A comparison of band gap and Young's modulus across crystals of space group P-3m1

Calculations with rev-vdW-DF2, performed in VASP 6.6.1, provide the band gap and Young's modulus of the 11 crystals of space group P-3m1 gathered in the following table.

```
crystal      band gap (eV)  Young's modulus (GPa)
Mg3H4O5                3.9                  99.13
NiH2O2                 0.9                 102.37
MgZn3I8                1.8                  25.21
MgPb2S3                0.4                  83.07
Mg2In2Te2S3            1.0                  42.68
Pb3Te2Se               0.6                  65.73
TiSeS                  0.0                  69.94
Mg2Al2Te2S3            2.1                  52.97
Zn3H4O5                1.8                  78.86
Zr2TiVS8               0.0                  68.95
Cd3Te2Se               0.0                  58.77
```

There is no evident connection here between the Young's modulus and the band gap. If we separate the 3 crystals that contain oxygen from the rest, their mean Young's modulus is 93.45 GPa, against 58.41 GPa for the others.